**Defect formation energy, maximum shift of a host atom and density of states near the Fermi level in a set of point defects in crystals that contain titanium**

Here I report calculated defect formation energy, maximum shift of a host atom and density of states near the Fermi level for 11 point defects in crystals that contain titanium. All values come from r2SCAN calculations carried out in the unnamed code.

| crystal | crystal structure | defect | defect formation energy (eV) | max. shift of a host atom (Å) | DOS within 0.4 eV of the Fermi level (states/eV per atom) |
|---|---|---|---|---|---|
| Ti4As3 | I-43d | As interstitial, cell of 29 atoms | 4.7 | 0.84 | 0.701 |
| Ti2SiGe | C2/m | Ge vacancy, +2.4% biaxial strain in the (001) plane, cell of 35 atoms | 1.0 | 0.45 | 0.606 |
| Ti2TaVSi4 | Pmm2 | Ta vacancy, cell of 31 atoms | 1.6 | 0.38 | 0.539 |
| TiTaCN | R3m | C interstitial, cell of 29 atoms | 5.2 | 0.38 | 0.327 |
| Ti2NbAl9 | C2/m | Ti vacancy, cell of 35 atoms | 2.6 | 0.15 | 0.337 |
| TiSi | Cmmm | Ti vacancy, cell of 31 atoms | 0.5 | 0.13 | 0.587 |
| ZrHfTiN3 | P3m1 | Zr vacancy, cell of 23 atoms | 2.4 | 0.13 | 0.308 |
| Ti3NbSi4 | Pmmm | Ti vacancy (next to 8 Si and 4 Ti), cell of 31 atoms | 1.8 | 0.11 | 0.569 |
| Ti4C3N | Pm-3m | N vacancy, cell of 31 atoms | 3.3 | 0.10 | 0.249 |
| Ti3Al2W3C4 | P-3m1 | W vacancy (3-fold site), cell of 47 atoms | 2.5 | 0.09 | 0.317 |
| TiAlNi2 | Heusler | Ti vacancy, cell of 31 atoms | 2.9 | 0.05 | 0.733 |

The maximum shift of a host atom ranges from 0.05 Å for the Ti vacancy in TiAlNi2 to 0.84 Å for the As interstitial in Ti4As3. The density of states near the Fermi level does not follow the maximum shift of a host atom in any clear way here. The 3 crystals that contain aluminium have a mean maximum shift of a host atom of 0.10 Å, against 0.32 Å for the rest. I consider neutral defects only, with energies taken relative to the pure elements as the reservoirs for exchanged atoms.